Sheets that contain mercury: energy above the bulk and minimum direct gap

The table lists the energy above the bulk and minimum direct gap of 10 sheets that contain mercury, calculated with PBE+D3(BJ) in Quantum ESPRESSO.

| crystal | form | energy above the bulk (J/m²) | minimum direct gap (eV) |
|---|---|---|---|
| Cd2HgCl6 | 2 layers | 0.200 | 2.7 |
| CdHgCl4 | 2 layers | 0.202 | 2.6 |
| CdHgBr4 | single layer | 0.203 | 2.2 |
| Cd3HgBr3Cl5 | 2 layers | 0.206 | 2.5 |
| HgI2 | 5 layers | 0.243 | 1.2 |
| HgSbS3 | 2 layers | 0.356 | 1.1 |
| HgPbTe2 | 2 layers | 0.371 | 0.5 |
| Hg3AsSe4I | 2 layers | 0.425 | 1.2 |
| Hg3B2O6 | 2 layers | 0.445 | 3.1 |
| HgSO4 | single layer | 0.576 | 2.3 |

The highest energy above the bulk in the table belongs to HgSO4, at 0.576 J/m², and the lowest energy above the bulk to Cd2HgCl6, at 0.200 J/m². The energy above the bulk does not follow the minimum direct gap in any clear way here. Averaged over the 4 crystals that contain cadmium, the energy above the bulk is 0.203 J/m², against 0.403 J/m² for the rest.